### Crystals of space group R3m that contain phosphorus: Fermi velocity and density of states near the Fermi level

Calculated with PBE in CP2K: Fermi velocity and density of states near the Fermi level of 9 crystals of space group R3m that contain phosphorus. The formula alone gives the mean atomic mass. It is not an output of the calculations.

| crystal | mean atomic mass (u) | mean Fermi velocity (×10⁵ m/s) | DOS within 0.2 eV of the Fermi level (states/eV per atom) |
|---|---|---|---|
| ZnRuBiP | 101.6 | 5.96 | 0.5 |
| LuYBiP | 126.0 | 5.79 | 0.3 |
| HgRuBiP | 135.4 | 4.84 | 0.6 |
| GaAuAsP | 93.1 | 6.12 | 0.4 |
| CaNiPI | 64.2 | 2.34 | 0.8 |
| MgRuBiP | 91.3 | 4.80 | 0.6 |
| VWPC | 69.4 | 3.46 | 0.5 |
| CdRuBiP | 113.4 | 5.05 | 0.6 |
| Au2PCl | 115.1 | 5.29 | 0.3 |

Crystals with a higher Fermi velocity mostly have a lower density of states near the Fermi level. The tendency does not always hold. For CdRuBiP, the Fermi velocity is higher than for VWPC (5.05 ×10⁵ m/s against 3.46 ×10⁵ m/s), and still its density of states near the Fermi level is higher (0.6 states/eV per atom against 0.5 states/eV per atom).

GaAuAsP has the highest Fermi velocity in the table, 6.12 ×10⁵ m/s. CaNiPI has the lowest, 2.34 ×10⁵ m/s. Down the group the Fermi velocity drops without a break: ZnRuBiP 5.96 ×10⁵ m/s, CdRuBiP 5.05 ×10⁵ m/s, HgRuBiP 4.84 ×10⁵ m/s. These results say nothing about whether each crystal can be made. A few exist only on paper.